# Table of mean nearest-neighbour distance and shear modulus for crystals of space group P-6m2

Below are the mean nearest-neighbour distance and shear modulus for 12 crystals of space group P-6m2. All values were calculated with MEAM using LAMMPS 22 Jul 2025.

```
crystal  mean nearest-neighbour distance (Å)  shear modulus (GPa)
Co5Pd3                                 2.534                   75
FeCo9                                  2.495                   82
Co5Cu                                  2.495                   80
YMg                                    3.269                   21
CrNi3                                  2.501                   73
MgAl7                                  2.853                   28
MnCo3                                  2.498                   70
Al3Co                                  2.565                   37
Ti7V                                   2.853                   42
LiMg2                                  3.037                    9
Fe2CoNi                                2.521                   70
CoCu                                   2.503                   65
```

A larger mean nearest-neighbour distance mostly goes with a lower shear modulus in this table. Compare Co5Pd3 with MnCo3. The mean nearest-neighbour distance of Co5Pd3 is larger (2.534 Å against 2.498 Å), while its shear modulus is higher (75 GPa against 70 GPa).